### Overview of change in volume per atom and distance to the site's neighbours in indium-doped crystals that contain sulfur

This table collects 17 indium-doped crystals that contain sulfur. Their change in volume per atom and distance to the site's neighbours were calculated with VASP 6.6.1 at the PBE level.

| crystal | crystal structure | defect | change in volume (%) | mean distance to neighbours (Å) |
|---|---|---|---|---|
| SnPbSeS | R3m | In-doped, cell of 28 atoms | -1.50 | 3.0101 |
| PbS | rock salt | In-doped, cell of 32 atoms | -0.87 | 2.9349 |
| HfSn3S8 | R-3m | In-doped, cell of 24 atoms | 0.29 | 2.6604 |
| Cd2SeSO8 | Pm | In-doped, cell of 24 atoms | 0.66 | 2.2880 |
| CdZnS2 | P-4m2 | In-doped, −1.5% biaxial strain in the (001) plane, cell of 32 atoms | 0.97 | 2.5699 |
| MgZnCdS3 | P3m1 | In-doped, cell of 36 atoms | 1.03 | 2.5900 |
| ZnCdSeS | P3m1 | In-doped, cell of 32 atoms | 1.04 | 2.6195 |
| Cd2HgSeS2 | P3m1 | In-doped, cell of 24 atoms | 1.07 | 2.6189 |
| Al2HgS4 | spinel | In-doped, cell of 28 atoms | 1.07 | 2.5614 |
| ZnHgTeS | R3m | In-doped, cell of 28 atoms | 1.09 | 2.6397 |
| CdHg2S3 | P3m1 | In-doped, cell of 24 atoms | 1.36 | 2.5475 |
| ZnCr2S4 | spinel | In-doped, cell of 28 atoms | 1.76 | 2.4867 |
| MnCr2S4 | spinel | In-doped, cell of 28 atoms | 1.95 | 2.4888 |
| Zn5CdS6 | P3m1 | In-doped, cell of 36 atoms | 2.50 | 2.6473 |
| ZnS | R3m | In-doped, cell of 36 atoms | 2.51 | 2.6366 |
| PdPtS2 | Pmm2 | In-doped, cell of 24 atoms | 3.09 | 2.6202 |
| ZnCd2SeS2 | P3m1 | In-doped, cell of 24 atoms | 3.41 | 2.6781 |

The change in volume per atom does not follow the distance to the site's neighbours in any obvious pattern within this set. The largest change in volume per atom in this set belongs to In-doped ZnCd2SeS2 (3.41 %). The smallest belongs to In-doped SnPbSeS (-1.50 %). Similar distance to the site's neighbours does not guarantee similar change in volume per atom: In-doped ZnHgTeS has 2.6397 Å and 1.09 %, while In-doped PdPtS2 has 2.6202 Å and 3.09 %.